## Maximum atomic spin moment, maximum gap near the Fermi level, distance to the site's neighbours and change in volume per atom across point defects in crystals that contain zinc, calculated values

For 10 point defects in crystals that contain zinc I calculated the maximum atomic spin moment, maximum gap near the Fermi level, distance to the site's neighbours and change in volume per atom with PBEsol in VASP 6.6.1. The results are in the table that follows.

| crystal | crystal structure | defect | max. spin moment of an atom (μB) | max. gap near the Fermi level (eV) | mean distance to neighbours (Å) | change in volume (%) |
|---|---|---|---|---|---|---|
| Zn6WTeN8 | Pm | 6.25% C | 0.224 | 0.834 | 2.02 | 0.47 |
| MgZnO2 | Cm | 11.1% Cu | 0.579 | 1.012 | 1.98 | -0.13 |
| Mg3Zn5O8 | Pm | N-doped, cell of 32 atoms | 0.313 | 1.132 | 1.94 | -0.08 |
| ZnSiO3 | R32 | Fe-doped, cell of 40 atoms | 1.709 | 1.139 | 1.95 | 1.38 |
| Zn3CdS4 | P-43m | Sb-doped, cell of 32 atoms | 0.181 | 1.235 | 2.68 | 2.06 |
| Ba2ZnGe2O7 | P-42_1m | Sb-doped, cell of 24 atoms | 0.196 | 1.477 | 1.98 | 1.73 |
| Zn3MoN4 | Pmn2_1 | C-doped, cell of 32 atoms | 0.191 | 1.749 | 2.00 | 0.48 |
| ScZnGaO4 | R3m | N-doped, cell of 28 atoms | 0.437 | 1.901 | 2.12 | 0.51 |
| Li2ZnGeO4 | Pc | 12.5% N | 0.525 | 1.946 | 1.98 | 1.46 |
| Mg3ZnF8 | C2/m | 8.33% Na | 0.110 | 5.758 | 2.19 | 1.46 |

Distance to the site's neighbours and maximum atomic spin moment broadly move in opposite directions. Most crystals with a larger distance to the site's neighbours have a smaller maximum atomic spin moment. I find that MgZnO2 with 11.1% Cu and N-doped Mg3Zn5O8 break the tendency. MgZnO2 with 11.1% Cu has the larger distance to the site's neighbours (1.98 Å to 1.94 Å), while its maximum atomic spin moment, 0.579 μB, is larger than that of N-doped Mg3Zn5O8, 0.313 μB. N-doped Mg3Zn5O8 and Fe-doped ZnSiO3 differ little in distance to the site's neighbours (1.94 Å versus 1.95 Å) and clearly in maximum atomic spin moment (0.313 μB versus 1.709 μB). Fe-doped ZnSiO3 has the largest maximum atomic spin moment in the table, at 1.709 μB, and Mg3ZnF8 with 8.33% Na the smallest maximum atomic spin moment, at 0.110 μB. Mean maximum atomic spin moment: 0.627 μB for the 6 crystals that contain oxygen, 0.176 μB for the others.